## Formation energy, mean nearest-neighbour distance and density of states near the Fermi level of crystals of three elements

We calculated the formation energy, mean nearest-neighbour distance and density of states near the Fermi level of 14 crystals of three elements with LDA, using VASP, and the results are collected in the table. The mean atomic mass is not a calculated result. It follows directly from the formula.

| crystal | mean atomic mass (u) | formation energy (eV/atom) | mean nearest-neighbour distance (Å) | DOS within 0.2 eV of the Fermi level (states/eV per atom) |
|---|---|---|---|---|
| SrRuO3 (cubic perovskite) | 47.34 | -2.188 | 2.10 | 0.7 |
| Zr2Nb3N5 (R-3m) | 53.12 | -1.739 | 2.20 | 0.4 |
| PdPt3Si4 (Pm) | 100.50 | -0.715 | 2.41 | 0.2 |
| TiNbSi4 (F222) | 42.19 | -0.655 | 2.52 | 0.3 |
| ZrWSi (Ima2) | 101.05 | -0.456 | 2.60 | 0.5 |
| TiTaSi2 (P4/mmm) | 71.25 | -0.374 | 2.69 | 0.7 |
| Ni2SiGe (P2_1) | 54.53 | -0.352 | 2.35 | 0.3 |
| Co2NiGe2 (P3m1) | 64.36 | -0.269 | 2.31 | 0.8 |
| Nb3Al2Mo3 (Pmm2) | 77.57 | -0.228 | 2.56 | 0.9 |
| CuSbS2 (P3m1) | 62.36 | -0.134 | 2.32 | 0.6 |
| Nb5WMo4 (P4/mmm) | 103.22 | -0.120 | 2.75 | 0.6 |
| TaWMo (Fmm2) | 153.58 | -0.087 | 2.70 | 0.5 |
| CdSiSb2 (P3m1) | 96.00 | 0.218 | 2.61 | 0.4 |
| Al3InC3 (P-6m2) | 33.11 | 0.314 | 2.00 | 0.3 |

As a rule, though not a strict one, the crystals with a higher mean atomic mass are also those with a larger mean nearest-neighbour distance. The tendency does not always hold. For Co2NiGe2 the mean atomic mass is 64.36 u, for TiNbSi4 it is 42.19 u. The mean nearest-neighbour distance of Co2NiGe2 is 2.31 Å, which is smaller than the 2.52 Å of TiNbSi4.